### Mean nearest-neighbour distances for a set of crystals of space group P6_3/mmc

In Quantum ESPRESSO 7.5, we ran rVV10 calculations on 14 crystals of space group P6_3/mmc. The table holds the resulting mean nearest-neighbour distances. The column with the mean atomic mass was not calculated in the simulations but taken from the formula of each crystal.

| crystal | mean atomic mass (u) | mean nearest-neighbour distance (Å) |
|---|---|---|
| HfTe2 | 144.6 | 2.941 |
| HfC | 95.3 | 2.232 |
| Nb2GaC | 66.9 | 2.364 |
| WTe2 | 146.3 | 2.777 |
| TaS2 | 81.7 | 2.499 |
| V2AlC | 35.2 | 2.205 |
| HfS2 | 80.9 | 2.587 |
| B3PN2 | 15.2 | 1.622 |
| TaC | 96.5 | 2.157 |
| HfSe2 | 112.1 | 2.725 |
| SiSe2 | 62.0 | 2.609 |
| B3SbN2 | 30.4 | 1.817 |
| B3AsN2 | 22.6 | 1.685 |
| GaP | 50.3 | 2.269 |

In most cases, the crystals whose mean atomic mass is higher are also those whose mean nearest-neighbour distance is larger. One exception is TaC, whose mean atomic mass of 96.5 u is higher than the 62.0 u of SiSe2, whilst its mean nearest-neighbour distance, 2.157 Å, is smaller than 2.609 Å. Of all crystals in the table, HfTe2 has the largest mean nearest-neighbour distance (2.941 Å), and B3PN2 has the smallest mean nearest-neighbour distance (1.622 Å). Look at the series B3PN2 1.622 Å, B3AsN2 1.685 Å, B3SbN2 1.817 Å. One element goes down its group from left to right, and the mean nearest-neighbour distance increases every time.